We used GPAW with local orbitals with LDA to calculate the band gaps of 8 crystals that contain antimony. The table shows what came out. All crystal structures come from an earlier relaxation with r2SCAN. Unlike the other columns, the mean atomic mass is taken from the formula and not from the calculations.

| crystal | mean atomic mass (u) | band gap (eV) |
|---|---|---|
| AlSb (wurtzite) | 74 | 0.954 |
| BSb (wurtzite) | 66 | 0.864 |
| FeSbO2F2 (C2/c) | 41 | 0.365 |
| Al2GaIn5Sb2P6 (Fmm2) | 70 | 0.208 |
| SrZn2Sb2 (P-3m1) | 92 | 0.000 |
| InSb (wurtzite) | 118 | 0.000 |
| Zn2CdSb2 (P-3m1) | 97 | 0.000 |
| InSb (rock salt) | 118 | 0.000 |

We split the table into the 3 crystals that contain indium and the others. The mean band gap is 0.069 eV for the first group and 0.437 eV for the second. In general, the band gap goes down as the mean atomic mass goes up, although not in every case. One case that goes against this is AlSb compared with FeSbO2F2. With a mean atomic mass of 74 u against 41 u, AlSb has the higher mean atomic mass, but its band gap of 0.954 eV is larger than the 0.365 eV of FeSbO2F2.